**Films with (0001) faces, ionisation energy, band gap and electron affinity**

8 films with (0001) faces, ionisation energy, band gap and electron affinity. All values calculated with PBE+D3(BJ) in Quantum ESPRESSO. Structures: relaxed with PBEsol prior to these calculations.

```
crystal	crystal structure	film	ionisation energy (eV)	band gap (eV)	electron affinity (eV)
Bi(0001)	R-3m	3.9 Å	4.64	0.500	4.14
In2O3(0001)	R-3c	4.9 Å	5.57	1.233	4.34
CaMg2Sb2(0001)	P-3m1	7.5 Å	3.98	1.474	2.50
Si3N4(0001)	P6_3/m	7.3 Å	5.77	1.959	3.81
C(0001)	P6_3/mmc	6.2 Å, H-capped	3.56	2.583	0.98
GeO2(0001)	P3_221	9.5 Å	8.19	3.369	4.82
SiO2(0001)	P3_121	9.1 Å	8.36	3.681	4.68
Al2O3(0001)	R-3c	6.5 Å	6.97	5.079	1.89
```

Ionisation energy and electron affinity tend to rise together: where ionisation energy is higher, electron affinity is mostly larger. Compare Al2O3(0001) and Bi(0001): ionisation energy 6.97 eV against 4.64 eV, electron affinity 1.89 eV against 4.14 eV. Here the higher ionisation energy comes with an electron affinity that is smaller.